The volume per atom and density given here for 15 crystals that contain neodymium are results of PBE calculations carried out with VASP 6.6.1. The mean atomic mass column follows directly from the formula, not from the calculations.

```
crystal          structure  volume per atom (Å³)  mean atomic mass (u)  density (g/cm³)
NdAgO4               F-43m                 11.90                  52.7            7.352
NdP3            Cu3Au type                 18.79                  59.3            5.240
NdCdC               P4/mmm                 20.56                  89.6            7.233
NdCdC                 Cmcm                 20.61                  89.6            7.215
NdMo                 Fd-3m                 21.91                 120.1            9.102
NdMo                  P3m1                 22.58                 120.1            8.832
NdMo               WC type                 22.69                 120.1            8.789
Nd2GeB               P-3m1                 24.46                  93.0            6.312
Nd2ScCl2              Cmmm                 24.49                  80.9            5.483
NdTl2P3               Pmm2                 25.45                 107.7            7.025
NdBi2S3               P6mm                 26.68                 109.7            6.829
Nd2RhSb2             P-3m1                 28.33                 127.0            7.442
CaNdAu3   cubic perovskite                 28.60                 155.0            9.002
NdHf              P6_3/mmc                 38.75                 161.4            6.915
BaNd             rock salt                 47.20                 140.8            4.953
```

The volume per atom mostly increases along with the mean atomic mass. NdMo (Fd-3m) does not follow this tendency. Compared with Nd2ScCl2, it has the higher mean atomic mass (120.1 u against 80.9 u), but the smaller volume per atom (21.91 Å³ against 24.49 Å³). The largest volume per atom in the table is found for BaNd (47.20 Å³), the smallest for NdAgO4 (11.90 Å³).